# Table of mean nearest-neighbour distance and band gap for crystals that contain oxygen

Listed are 8 crystals that contain oxygen with their mean nearest-neighbour distance and band gap, as calculated by PBEsol in VASP. Mean atomic masses are given for reference and were obtained from the formulae, not from the calculations.

| crystal | structure | mean nearest-neighbour distance (Å) | band gap (eV) | mean atomic mass (u) |
|---|---|---|---|---|
| Ti2NbWO8 | C222 | 1.96 | 0.00 | 42 |
| WTeO6 | P4cc | 1.87 | 0.28 | 51 |
| NbVIr2O8 | Immm | 1.96 | 0.00 | 55 |
| La4AlCuO8 | C2/m | 2.09 | 0.24 | 55 |
| SrMnInO4 | I4mm | 2.02 | 0.00 | 46 |
| GdNbO4 | I4_1/amd | 1.92 | 3.60 | 52 |
| ZrTiGe2O8 | Immm | 1.93 | 1.39 | 34 |
| Ba2ScRuO6 | Fm-3m | 2.15 | 0.00 | 52 |

Nearly equal values of the mean nearest-neighbour distance are found for GdNbO4 and ZrTiGe2O8 (1.92 Å, 1.93 Å), but the band gap is clearly different (3.60 eV against 1.39 eV). Crystals with a larger mean nearest-neighbour distance tend to have a smaller band gap, though not without exceptions. One departure from this is found for La4AlCuO8 compared with Ti2NbWO8. The mean nearest-neighbour distance is larger for La4AlCuO8 (2.09 Å against 1.96 Å), but the band gap is larger (0.24 eV against 0.00 eV).